Listed below are 7 crystals that contain magnesium together with their band gaps, as calculated with HSE03 in VASP 6.6.1. All structures were first relaxed with LDA and then used as they were. It should be kept in mind that the mean atomic mass follows from the formula alone and is not a computed result.

| crystal | structure | band gap (eV) | mean atomic mass (u) |
|---|---|---|---|
| MgSiO3 | R-3 | 8.04 | 20.1 |
| MgS | wurtzite | 4.47 | 28.2 |
| Cs2MgSbI | Cc | 1.76 | 107.8 |
| MgGeO3 | R-3 | 5.85 | 29.0 |
| Mg3Zn2CdSe6 | P3m1 | 2.30 | 65.8 |
| Mg5CdSe6 | P3m1 | 2.75 | 59.0 |
| Mg4HgO5 | Immm | 1.94 | 37.8 |

On the whole, the mean atomic mass is lower in crystals whose band gap is larger, although not in every case. The tendency breaks down for MgGeO3 and MgS: MgGeO3 has the larger band gap of the two (5.85 eV against 4.47 eV), yet its mean atomic mass (29.0 u) is higher than that of MgS (28.2 u).